The unnamed code was used with PBEsol to calculate Debye temperature, band gap, Young's modulus and Poisson's ratio. The calculations cover 8 crystals of space group Cm. The table below gives the results.

| crystal | elastic Debye temperature (K) | band gap (eV) | Young's modulus (GPa) | Poisson's ratio |
|---|---|---|---|---|
| TaNbGa2O8 | 473.39 | 3.71 | 174.0 | 0.3432 |
| HfTiPb2N4 | 264.52 | 1.96 | 93.7 | 0.3093 |
| Zn2AlAgSe3S | 263.80 | 1.23 | 65.6 | 0.3357 |
| AlInBAs3 | 359.21 | 0.28 | 112.8 | 0.2604 |
| GaSb3P4 | 273.60 | 0.00 | 69.5 | 0.1987 |
| NiPt3W | 340.79 | 0.00 | 313.9 | 0.3231 |
| AlGa3Sb3As | 272.65 | 0.00 | 79.8 | 0.2588 |
| Si7Ge4Sn | 429.19 | 0.00 | 125.2 | 0.2349 |

The band gap and the Poisson's ratio mostly rise together. Where the band gap is larger, the Poisson's ratio is usually higher too. AlInBAs3 and NiPt3W are an example of an exception. Although the band gap of AlInBAs3 is larger, at 0.28 eV against 0.00 eV, its Poisson's ratio is lower, at 0.2604 against 0.3231.